## Calculated band gap and layer spacing for sheets that contain selenium

The table summarizes the band gap and layer spacing computed for 11 sheets that contain selenium, using the LDA method as implemented in the unnamed plane-wave code.

\begin{tabular}{lrrr}
\hline
crystal & form & band gap (eV) & layer spacing (Å) \\
\hline
Bi3Se4 & 2 layers & 0.000 & 12.21 \\
Sc3BiTe5Se & 2 layers & 0.250 & 9.88 \\
Bi2Te2Se & 2 layers & 0.404 & 9.82 \\
Sb4Te4SeS & 2 layers & 0.373 & 9.79 \\
BiSbSe3 & 2 layers & 0.267 & 9.27 \\
GaInSeS & 3 layers & 0.751 & 7.86 \\
ZnSnSe2 & 3 layers & 0.000 & 7.70 \\
HfSe2 & parallel, Se over Se & 0.211 & 6.62 \\
ZrSnSe2S2 & 2 layers & 0.000 & 5.80 \\
SnSeS & 3 layers & 0.639 & 5.78 \\
Pt3Se4S2 & 2 layers & 0.258 & 4.79 \\
\hline
\end{tabular}

The largest layer spacing is found for Bi3Se4 (12.21 Å), the smallest for Pt3Se4S2 (4.79 Å). For the crystals considered here, band gap and layer spacing vary largely independently of each other. Averaged over the 4 crystals that contain bismuth, the layer spacing amounts to 10.29 Å. The average over the rest of the table is 6.91 Å.